## Computed ionisation energy, electron affinity and minimum direct gap for a set of films that contain oxygen

For 7 films that contain oxygen, the ionisation energy, electron affinity and minimum direct gap were calculated with BLYP using VASP, and the results are collected in the table below. The geometries used here were obtained from an earlier relaxation with PBE.

\begin{tabular}{lrrrrr}
\hline
crystal & crystal structure & film & ionisation energy (eV) & electron affinity (eV) & minimum direct gap (eV) \\
\hline
CO2(001) & P4\_12\_12 & 9.9 Å & 9.10 & 3.528 & 5.74 \\
SiO2(100) & P4\_12\_12 & 7.6 Å & 7.94 & 2.232 & 5.71 \\
ZrO2(100) & Pca2\_1 & 10.6 Å & 6.95 & 3.210 & 3.74 \\
AgReO4(001) & I4\_1/a & 11.6 Å & 7.32 & 4.941 & 2.43 \\
MgZnO2(11-20) & P3m1 & 6.6 Å & 5.70 & 3.433 & 2.27 \\
In2Ge2O7(110) & C2/m & 15.9 Å & 7.26 & 5.798 & 1.63 \\
HfGeO4(100) & Cmmm & 13.2 Å & 7.72 & 6.619 & 1.10 \\
\hline
\end{tabular}

There is a broad tendency for a larger minimum direct gap to go with a smaller electron affinity. Compare CO2(001) with ZrO2(100): the former has the larger minimum direct gap, at 5.74 eV against 3.74 eV, but its electron affinity of 3.528 eV is larger than the 3.210 eV of ZrO2(100). CO2(001) tops the table for minimum direct gap with 5.74 eV, while HfGeO4(100) comes last with 1.10 eV.